Calculated values of ionisation energy and minimum direct gap follow for 12 films with (010) faces. Method: PBE. Program: CP2K. The crystal structures were relaxed beforehand with PBEsol.

\begin{tabular}{lrrrr}
\hline
crystal & crystal structure & film & ionisation energy (eV) & minimum direct gap (eV) \\
\hline
YTaO4(010) & P2/c & 5.4 Å & 7.72 & 4.7 \\
ZrGeO4(010) & Cmmm & 6.7 Å & 7.60 & 1.8 \\
Mg2SnO4(010) & Pbam & 9.8 Å & 6.80 & 3.0 \\
Zn2SiO4(010) & Pbam & 9.4 Å & 5.71 & 2.1 \\
Rb2K3Cl5(010) & C2/m & 10.7 Å & 5.49 & 4.3 \\
Cd5HgTe3Se3(010) & Cm & 13.4 Å & 5.28 & 0.9 \\
Al3InAs4(010) & Cm & 8.2 Å & 5.17 & 1.5 \\
CaC2(010) & C2/c & 6.1 Å & 4.92 & 1.8 \\
Si5Ge(010) & Imm2 & 5.8 Å, H-capped & 4.76 & 1.6 \\
SiGe3Sn2(010) & Cm & 6.3 Å, H-capped & 4.38 & 1.5 \\
Si3Ge2Sn(010) & Imm2 & 6.0 Å, H-capped & 4.32 & 1.1 \\
RbYCdAs2(010) & Cmc2\_1 & 22.5 Å & 3.44 & 0.4 \\
\hline
\end{tabular}

Sorting by ionisation energy roughly sorts by minimum direct gap too. A higher ionisation energy mostly means a larger minimum direct gap. ZrGeO4(010) and Rb2K3Cl5(010) go against this. ZrGeO4(010) has the higher ionisation energy (7.60 eV against 5.49 eV), yet its minimum direct gap is smaller: 1.8 eV against 4.3 eV. The ionisation energy of YTaO4(010) is 7.72 eV, close to the 7.60 eV of ZrGeO4(010). The minimum direct gap is not close: 4.7 eV for YTaO4(010), 1.8 eV for ZrGeO4(010). The 4 crystals that contain oxygen have a mean ionisation energy of 6.96 eV. The others average 4.72 eV.